**Properties of point defects in crystals that contain rhodium: change in volume per atom, distance to the site's neighbours and density of states near the Fermi level**

For 8 point defects in crystals that contain rhodium, the change in volume per atom, distance to the site's neighbours and density of states near the Fermi level were calculated with PBEsol, using the unnamed plane-wave code, and are collected in the table.

<table>
<tr><th>crystal</th><th>crystal structure</th><th>defect</th><th>change in volume (%)</th><th>mean distance to neighbours (Å)</th><th>DOS within 0.4 eV of the Fermi level (states/eV per atom)</th></tr>
<tr><td>ThGaRh</td><td>P-62m</td><td>11.1% Zr</td><td>-1.7</td><td>3.031</td><td>0.653</td></tr>
<tr><td>Pt5Rh</td><td>P4/mmm</td><td>Cu-doped, cell of 54 atoms</td><td>-0.4</td><td>2.709</td><td>1.468</td></tr>
<tr><td>HfRh3</td><td>Cu3Au type</td><td>Ti-doped, cell of 32 atoms</td><td>-0.9</td><td>2.708</td><td>0.911</td></tr>
<tr><td>Rh</td><td>fcc</td><td>6.25% V</td><td>-0.4</td><td>2.649</td><td>1.242</td></tr>
<tr><td>Al3Rh2Ru</td><td>P4/mmm</td><td>In-doped, cell of 24 atoms</td><td>2.2</td><td>2.646</td><td>0.323</td></tr>
<tr><td>CoRh</td><td>Amm2</td><td>Mn-doped, −1.2% biaxial strain in the (10-10) plane, cell of 32 atoms</td><td>0.0</td><td>2.586</td><td>1.296</td></tr>
<tr><td>LaRhSi3</td><td>I4mm</td><td>20% Pd</td><td>0.4</td><td>2.422</td><td>0.338</td></tr>
<tr><td>LaRhSi</td><td>P2_13</td><td>Ga-doped, cell of 24 atoms</td><td>0.9</td><td>2.413</td><td>0.550</td></tr>
</table>

Where the change in volume per atom is larger, the distance to the site's neighbours is usually smaller. An exception is seen for In-doped Al3Rh2Ru and LaRhSi3 with 20% Pd: In-doped Al3Rh2Ru has the larger change in volume per atom of the two (2.2 % against 0.4 %), yet its distance to the site's neighbours is larger (2.646 Å against 2.422 Å). Of the listed crystals, ThGaRh with 11.1% Zr has the largest distance to the site's neighbours, at 3.031 Å, and Ga-doped LaRhSi the smallest, at 2.413 Å.